We computed the minimum optical phonon frequency, density of states near the Fermi level and band gap of 9 crystals of three elements with PBE in VASP. The values are listed below.

```
crystal   structure  min. optical phonon at Γ (cm⁻¹)  DOS within 0.2 eV of the Fermi level (states/eV per atom)  band gap (eV)
ZrPdP2       P4/nmm                              −88                                                       0.53            0.0
Ti3TlC        Pm-3m                              139                                                       0.83            0.0
CaCoO2       P4/mmm                              187                                                       0.77            0.0
Ni2PdSn     Heusler                              147                                                       0.62            0.0
NbCo2Ru      P4/mmm                              155                                                       1.07            0.0
Fe2CoNi        Pmmm                              129                                                       1.00            0.0
Na2InSn    P6_3/mmc                              −45                                                       0.51            0.0
Cd2AgAu     Heusler                               75                                                       0.26            0.0
Al3Ni2Rh     P4/mmm                              123                                                       0.39            0.0
```

The highest minimum optical phonon frequency in the table belongs to CaCoO2, with 187 cm⁻¹, and the lowest minimum optical phonon frequency to ZrPdP2, with −88 cm⁻¹. Looking down the table, one sees that the density of states near the Fermi level mostly follows the minimum optical phonon frequency: crystals with a higher minimum optical phonon frequency usually have a higher density of states near the Fermi level.

CaCoO2 is an exception to this trend: its minimum optical phonon frequency is higher than that of Fe2CoNi (187 cm⁻¹ against 129 cm⁻¹), yet its density of states near the Fermi level is lower (0.77 states/eV per atom against 1.00 states/eV per atom). Here, too, the tendency does not hold for Cd2AgAu compared with ZrPdP2. With 75 cm⁻¹, Cd2AgAu has the higher minimum optical phonon frequency of the two (against −88 cm⁻¹ for ZrPdP2), but its density of states near the Fermi level, 0.26 states/eV per atom, is lower than that of ZrPdP2, 0.53 states/eV per atom. The mean minimum optical phonon frequency is 157 cm⁻¹ for the 3 crystals that contain cobalt and 58 cm⁻¹ for all other entries. Readers new to phonon tables should keep in mind that a negative entry does not describe a real vibration. It stands for an imaginary frequency, and its presence shows that the structure is not stable in the form given.